VASP 6.6.1 was used with rVV10 to calculate formation energies. The calculations cover 10 crystals of space group P-6m2 that contain nitrogen. The table below gives the results. The mean atomic mass is not a calculated result. It follows directly from the chemical formula.

| crystal | mean atomic mass (u) | formation energy (eV/atom) |
|---|---|---|
| BN | 12.41 | -1.3439 |
| AlN | 20.49 | -1.0964 |
| ScB2N3 | 18.10 | -0.3652 |
| ScB5N6 | 15.25 | -0.1613 |
| In2IN | 92.64 | 0.0592 |
| InB2N3 | 29.74 | 0.0804 |
| InB5N6 | 21.08 | 0.4027 |
| B5SbN6 | 21.65 | 0.7135 |
| InB3N4 | 25.41 | 0.8066 |
| B2SbN | 39.35 | 1.5871 |

Of all crystals in the table, B2SbN has the highest formation energy, with 1.5871 eV/atom. BN has the lowest, with -1.3439 eV/atom. Crystals with a higher mean atomic mass mostly have a higher formation energy as well. Compare In2IN with B5SbN6. The mean atomic mass is 92.64 u for In2IN and 21.65 u for B5SbN6, so it is higher for In2IN. The formation energy is 0.0592 eV/atom for In2IN and 0.7135 eV/atom for B5SbN6, which is lower for In2IN.